Computed density and volume per atom of selected crystals that contain gallium

For 14 crystals that contain gallium, the table reports the density and volume per atom, computed at the PBE level in VASP. Unlike the other columns, the mean atomic mass is obtained from the formula alone.

```
crystal,mean atomic mass (u),density (g/cm³),volume per atom (Å³)
GaInTe3 (P6mm),113,4.25,44.30
Ga3I2 (R-3c),93,3.49,44.07
Sr3ZnGa2 (P6/mmm),78,3.09,41.93
CsGa2 (cubic Laves),91,5.05,29.83
Ga4Sb3P (I-42m),84,5.11,27.43
GaInAs2 (P-4m2),84,5.22,26.61
AlGa2P3 (P3m1),43,3.44,20.88
GaAs (rock salt),72,6.09,19.72
Ga2P (P6_3/mmc),57,5.33,17.68
ZnGa2F (P4/mmm),56,5.57,16.69
Ga5Mo (P4/mmm),74,7.50,16.41
Ga2CdO3 (P-4m2),50,5.93,14.00
GaCo (Fd-3m),64,8.46,12.63
GaNi (CsCl type),64,8.57,12.44
```

The density and the volume per atom broadly move in opposite directions: where the density is higher, the volume per atom is usually smaller. CsGa2 and AlGa2P3 run against the tendency: with a density of 5.05 g/cm³ against 3.44 g/cm³, CsGa2 has the higher density, whereas its volume per atom, 29.83 Å³ against 20.88 Å³, is larger. The atoms of CsGa2 are heavier on average than those of AlGa2P3 (91 u against 43 u). This is the reason CsGa2 is the denser of the two, even though its volume per atom is larger. The density ranges from 3.09 g/cm³ for Sr3ZnGa2 to 8.57 g/cm³ for GaNi. Although their density is almost equal, 3.49 g/cm³ for Ga3I2 and 3.44 g/cm³ for AlGa2P3, the volume per atom differs markedly: 44.07 Å³ against 20.88 Å³.